CP2K calculations at the PBEsol level were carried out for 6 crystals of space group C2/m, and the resulting minimum direct gap, effective hole mass and effective electron mass are tabulated below. The calculations were performed on structures previously relaxed at the PBE level. The mean atomic mass given in the table is derived from the formula, not from the calculations.

```
crystal     mean atomic mass (u)  minimum direct gap (eV)  hole mass (mₑ)  electron mass (mₑ)
TlAu7O4                   137.26                      0.6            0.38                0.86
InAu7O4                   129.80                      0.5            0.99                0.72
Sc4Al3InN8                 30.48                      1.4            0.45                0.47
Hf2SiGeO8                  48.81                      1.4            1.68                0.38
YAlN2                      35.98                      2.0            1.03                0.32
SiGeSn2O8                  38.84                      0.9            1.47                0.19
```

Among the crystals listed, YAlN2 has the largest minimum direct gap, at 2.0 eV, and InAu7O4 the smallest, at 0.5 eV. Crystals with a larger minimum direct gap tend to have a lower mean atomic mass. Against this trend, the mean atomic mass of TlAu7O4 (137.26 u) is higher than that of InAu7O4 (129.80 u), even though the minimum direct gap of TlAu7O4 (0.6 eV) is larger than that of InAu7O4 (0.5 eV).